We ran PBEsol calculations in VASP on 8 crystals of space group Cmcm that contain tin, and what you see in the table are the resulting bulk modulus and shear modulus. The mean atomic mass isn't something we calculated. It follows directly from the formula.

```
crystal   mean atomic mass (u)  bulk modulus (GPa)  shear modulus (GPa)
Si3Sn                    50.74               75.67                   47
Li4SnO4                  23.39               78.00                   42
SnSbClO2                 61.58               60.99                   29
Na2SnO3                  35.45               60.35                   27
CaSn                     79.39               41.76                   24
SrSn                    103.16               36.21                   23
Sn                      118.71               36.17                   18
BaSn                    128.02               31.53                   16
```

The shear modulus spans from 16 GPa for BaSn up to 47 GPa for Si3Sn. There's a tendency here. Where the shear modulus is higher, the bulk modulus is usually higher as well. Not every crystal fits, though. Si3Sn has a shear modulus of 47 GPa against 42 GPa for Li4SnO4, but its bulk modulus, at 75.67 GPa, is lower than the 78.00 GPa of Li4SnO4. Look at CaSn 24 GPa, SrSn 23 GPa, BaSn 16 GPa. Going down the group, the shear modulus falls every time.